This table lists the volume per atom and density of 8 crystals of space group P-3m1. All values were calculated with WC in SIESTA 5.4.2.

| crystal | volume per atom (Å³) | density (g/cm³) |
|---|---|---|
| Al3CoRu2 | 12.748 | 7.4 |
| ZrCrN2 | 10.524 | 6.8 |
| ZrWN2 | 10.981 | 11.5 |
| TiAgS2 | 16.861 | 5.4 |
| AlInCu2O4 | 11.931 | 5.8 |
| ZrMoN2 | 10.961 | 8.2 |
| TaWN2 | 10.354 | 15.7 |
| Na2InCl3 | 25.009 | 3.0 |

The density and the volume per atom tend to move in opposite directions in this table. A crystal with a higher density will most often have a smaller volume per atom. A few may break the pattern. Here is a case that breaks the rule. ZrWN2 has a density of 11.5 g/cm³, ZrCrN2 one of 6.8 g/cm³. So the density is higher for ZrWN2. Its volume per atom is 10.981 Å³, though, and that is larger than 10.524 Å³ for ZrCrN2. The volume per atom of ZrWN2 is larger than that of ZrCrN2. Still, ZrWN2 is denser. This is fully explained by mass. The mean atomic mass is 76 u for ZrWN2 and 43 u for ZrCrN2. In this table, 4 crystals contain nitrogen. Their mean density is 10.5 g/cm³. The remaining crystals average 5.4 g/cm³. The values ZrCrN2 6.8 g/cm³, ZrMoN2 8.2 g/cm³, ZrWN2 11.5 g/cm³ form a clean series. Only one element changes, from group member to group member. The density goes up at every step.